For 16 crystals of two elements, the density and mean nearest-neighbour distance were calculated with revPBE using SIESTA 5.4.2, and the results are given below. The mean atomic mass followed from the formula and was not part of the calculated results.

| crystal | structure | mean atomic mass (u) | density (g/cm³) | mean nearest-neighbour distance (Å) |
|---|---|---|---|---|
| ZrRu | CsCl type | 96.15 | 9.000 | 2.8457 |
| NiH | rock salt | 29.85 | 7.491 | 1.8774 |
| ScN | rock salt | 29.48 | 4.195 | 2.2683 |
| LaN | rock salt | 76.46 | 6.627 | 2.6757 |
| ZrO2 | rutile | 41.07 | 5.150 | 2.1236 |
| TiO2 | rutile | 26.62 | 4.081 | 1.9666 |
| AgPt | R-3m | 151.48 | 14.961 | 2.8352 |
| ZnS | rock salt | 48.72 | 4.660 | 2.5894 |
| RbBi2 | cubic Laves | 167.81 | 6.916 | 3.6974 |
| LiAl3 | P6_3/mmc | 21.97 | 2.205 | 2.8495 |
| SrO2 | Cmcm | 39.87 | 3.668 | 1.8760 |
| MnNi3 | Cu3Au type | 57.75 | 8.243 | 2.5434 |
| NiW3 | Cu3Au type | 152.55 | 16.753 | 2.7756 |
| ZnAg | CsCl type | 86.62 | 8.704 | 2.7793 |
| La5Sn3 | P6_3/mcm | 131.33 | 6.132 | 3.3390 |
| MgF2 | P4_2/mnm | 20.77 | 2.865 | 2.0588 |

Crystals with a higher mean atomic mass mostly had a higher density as well. Against this tendency, the density of RbBi2 (6.916 g/cm³) was lower than that of ZrRu (9.000 g/cm³), even though its mean atomic mass was higher (167.81 u against 96.15 u). For RbBi2 the atoms were heavier on average than for ZrRu, but they took up more room (40.293 Å³ against 17.739 Å³), and this made RbBi2 the less dense one. revPBE usually gives volumes slightly larger than measured, and so densities slightly too low.